The following table gives density and Young's modulus for 12 crystals of space group I4mm. The values were obtained with PET-OMAD-S, as implemented in UPET.

| crystal | density (g/cm³) | Young's modulus (GPa) |
|---|---|---|
| SrMg2ZnIn | 4.16 | 31 |
| K3NaMg4Sb4 | 3.32 | 35 |
| K4Li4Se3S | 2.72 | 39 |
| Ba3Zr2Te3S4 | 4.97 | 44 |
| Cu2AgAuSn2 | 10.48 | 57 |
| BaGa3Pt | 8.42 | 70 |
| AlCu2Ag2 | 8.71 | 83 |
| ZrHf3Si4Se2S2 | 7.82 | 196 |
| GaMoAs | 8.93 | 294 |
| ScAlGaN3 | 5.22 | 363 |
| ZrHfAlN3 | 8.74 | 402 |
| Hf2NbC2N | 11.69 | 405 |

The Young's modulus ranges from 31 GPa for SrMg2ZnIn to 405 GPa for Hf2NbC2N. As a tendency, the density is higher for the crystals with a higher Young's modulus. ScAlGaN3 does not follow this tendency: its Young's modulus is higher than that of Cu2AgAuSn2 (363 GPa compared with 57 GPa), yet its density is lower (5.22 g/cm³ compared with 10.48 g/cm³).